I calculated the density and density of states near the Fermi level of 11 crystals that contain zirconium with HSE06, using the unnamed code, and collected the results in the table below. Note on the mean atomic mass: it is derived from the formula, not from the calculations.

| crystal | density (g/cm³) | mean atomic mass (u) | DOS within 0.2 eV of the Fermi level (states/eV per atom) |
|---|---|---|---|
| Zr3C2N (I4/mmm) | 6.868 | 52.0 | 0.17 |
| ZrNbCN (R3m) | 7.567 | 52.5 | 0.28 |
| ZrHfTi2Si4 (Pm) | 6.233 | 59.7 | 0.16 |
| Zr3TaC4 (Cmmm) | 8.457 | 62.8 | 0.16 |
| ZrHfN2 (R-3m) | 10.541 | 74.4 | 0.28 |
| ZrCuGe2 (P4/nmm) | 7.562 | 75.0 | 0.34 |
| ZrNi2Sn (P6_3/mmc) | 8.636 | 81.8 | 0.52 |
| ZrTa3C4 (Pmmm) | 12.415 | 85.3 | 0.27 |
| ZrVW2N2 (Amm2) | 11.886 | 89.6 | 0.42 |
| Zr3Al3PdIr2 (P-62m) | 9.030 | 93.9 | 0.38 |
| ZrTaN (P4/nmm) | 11.030 | 95.4 | 0.33 |

Of all the crystals here, ZrTa3C4 has the highest density (12.415 g/cm³) and ZrHfTi2Si4 the lowest density (6.233 g/cm³). Most crystals with a higher density also come out with a higher mean atomic mass. Zr3TaC4 has a higher density than ZrCuGe2 (8.457 g/cm³ against 7.562 g/cm³), yet its mean atomic mass is lower (62.8 u against 75.0 u). Its atoms taking up more room (16.471 Å³ per atom against 12.337 Å³ for Zr3TaC4) is what makes ZrCuGe2 the less dense crystal, even with its heavier atoms. Density is simply the mean atomic mass divided by the volume per atom. ZrHfN2 is a further exception when compared with ZrNi2Sn. Its density of 10.541 g/cm³ is higher than the 8.636 g/cm³ of ZrNi2Sn, and still its mean atomic mass of 74.4 u is lower than the 81.8 u of ZrNi2Sn. Compared with ZrHfN2, ZrNi2Sn is less dense although its atoms are heavier. Density equals the mean atomic mass divided by the volume per atom, and the volume per atom of ZrNi2Sn is 15.734 Å³, against 11.725 Å³ for ZrHfN2. That explains it. The density hardly differs between ZrNbCN and ZrCuGe2, at 7.567 g/cm³ and 7.562 g/cm³, yet the mean atomic mass is 52.5 u for ZrNbCN and 75.0 u for ZrCuGe2.